## Data memo: density of states near the Fermi level and Fermi velocity of crystals that contain hafnium

Scope: 10 crystals that contain hafnium. Quantities: density of states near the Fermi level and Fermi velocity. Method: LDA (VWN), run in FLEUR. Structures: relaxed in advance with PBEsol, not with the method used for these values. No calculation is needed for the mean atomic mass, which follows from the formula.

| crystal | structure | DOS within 0.2 eV of the Fermi level (states/eV per atom) | mean atomic mass (u) | mean Fermi velocity (×10⁵ m/s) |
|---|---|---|---|---|
| HfCu | CsCl type | 1.4 | 121.02 | 2.749 |
| LuZrHf2 | Pmm2 | 0.8 | 155.79 | 2.843 |
| HfPb | CsCl type | 1.3 | 192.84 | 3.412 |
| HfTiGe2 | Cmmm | 0.5 | 92.90 | 3.768 |
| HfTiSi2 | Cmmm | 0.5 | 70.63 | 4.008 |
| HfTiN2 | P-6m2 | 0.3 | 63.59 | 4.197 |
| ZrHfSiC | P4/mmm | 0.2 | 77.45 | 4.217 |
| HfW | CsCl type | 1.5 | 181.17 | 5.135 |
| HfNi2Sb | Heusler | 0.3 | 104.41 | 6.415 |
| Hf2CO | R-3m | 0.3 | 96.25 | 7.204 |

The density of states near the Fermi level is highest for HfW, at 1.5 states/eV per atom, and lowest for ZrHfSiC, at 0.2 states/eV per atom. Sorting by density of states near the Fermi level shows a tendency: a higher density of states near the Fermi level is usually paired with a higher mean atomic mass. HfTiSi2 departs from the tendency relative to HfNi2Sb: a higher density of states near the Fermi level (0.5 states/eV per atom against 0.3 states/eV per atom) with a lower mean atomic mass (70.63 u against 104.41 u). The comparison of HfTiN2 with ZrHfSiC gives another exception. The values of density of states near the Fermi level are 0.3 states/eV per atom for HfTiN2 and 0.2 states/eV per atom for ZrHfSiC, and those of mean atomic mass are 63.59 u and 77.45 u. The density of states near the Fermi level of HfTiN2 is thus higher, while its mean atomic mass is lower.